Calculations with PET-OMat-S in UPET 0.3.1 provided the mean nearest-neighbour distance and elastic constant C44 of 13 crystals of space group P4/mmm, which are listed in the table below.

| crystal | mean nearest-neighbour distance (Å) | C44 (GPa) |
|---|---|---|
| Al3CoCu2 | 2.528 | 97 |
| MnIn2Ni | 2.760 | 52 |
| LiAl3Ni12 | 2.496 | 120 |
| Fe2NiPt | 2.600 | 118 |
| BaNa2IN | 2.767 | 19 |
| Al4Co2NiPt | 2.508 | 108 |
| Ta2SiN | 2.402 | 42 |
| Co6SiGe | 2.465 | 107 |
| Zn2Al3Ni5 | 2.488 | 112 |
| Mn3Fe4Pt | 2.448 | 123 |
| FeCoNi6 | 2.484 | 130 |
| K2FeAuH6 | 1.924 | 20 |
| Ba2VSbO6 | 2.187 | 90 |

The elastic constant C44 ranges from 19 GPa for BaNa2IN to 130 GPa for FeCoNi6. Within this set, the elastic constant C44 does not follow the mean nearest-neighbour distance in any clear way.